Table of change in volume per atom and distance to the site's neighbours for bismuth-doped crystals

This data set lists the change in volume per atom and distance to the site's neighbours of 18 bismuth-doped crystals, all calculated with PBE+D3(BJ) in GPAW.

\begin{tabular}{lrrrr}
\hline
crystal & crystal structure & defect & change in volume (\%) & mean distance to neighbours (Å) \\
\hline
In2SeS & P-6m2 & Bi-doped, cell of 32 atoms & 1.519 & 2.92 \\
TaMoSe2S2 & P-6m2 & Bi-doped, cell of 24 atoms & 2.693 & 3.02 \\
Sn2Se3S & P3m1 & Bi-doped, cell of 24 atoms & 1.547 & 2.87 \\
WMoSe2S2 & P-3m1 & Bi-doped, cell of 36 atoms & 3.421 & 2.74 \\
GeSnSe3S & P3m1 & Bi-doped, cell of 24 atoms & 4.353 & 2.86 \\
Mo4Te4Se3S & P3m1 & Bi-doped, cell of 36 atoms & -0.228 & 2.88 \\
Mo2TeS3 & P3m1 & Bi-doped, cell of 24 atoms & -0.024 & 2.90 \\
Ga4TeSe3 & P3m1 & Bi-doped, cell of 32 atoms & -0.197 & 2.74 \\
PtSe2 & CdI2 type & Bi-doped, cell of 27 atoms & 2.876 & 2.71 \\
Mo2Se3S & P-6m2 & Bi-doped, cell of 36 atoms & 3.343 & 2.77 \\
TiSn2S6 & C2/m & Bi-doped, cell of 27 atoms & 0.038 & 2.73 \\
ZrSnSe2S2 & P3m1 & Bi-doped, cell of 24 atoms & 1.281 & 2.73 \\
Sn3Se5S & P3m1 & Bi-doped, cell of 36 atoms & 0.481 & 2.83 \\
Mo2TeSe2S & P3m1 & Bi-doped, cell of 24 atoms & 0.251 & 2.88 \\
HfSnSe2S2 & P3m1 & Bi-doped, cell of 24 atoms & 1.659 & 2.76 \\
W2SeS3 & Pmm2 & Bi-doped, cell of 24 atoms & 2.664 & 2.87 \\
MoS2 & P6\_3/mmc & Bi-doped, +1\% biaxial strain in the (0001) plane, cell of 24 atoms & -0.132 & 2.61 \\
InSe & P-6m2 & Bi-doped, cell of 32 atoms & 1.670 & 2.87 \\
\hline
\end{tabular}

The change in volume per atom ranges from −0.228 % for Bi-doped Mo4Te4Se3S up to 4.353 % for Bi-doped GeSnSe3S. No clear trend connects the distance to the site's neighbours with the change in volume per atom here. The distance to the site's neighbours hardly separates Bi-doped WMoSe2S2 (2.74 Å) from Bi-doped TiSn2S6 (2.73 Å), while the change in volume per atom does: 3.421 % against 0.038 %.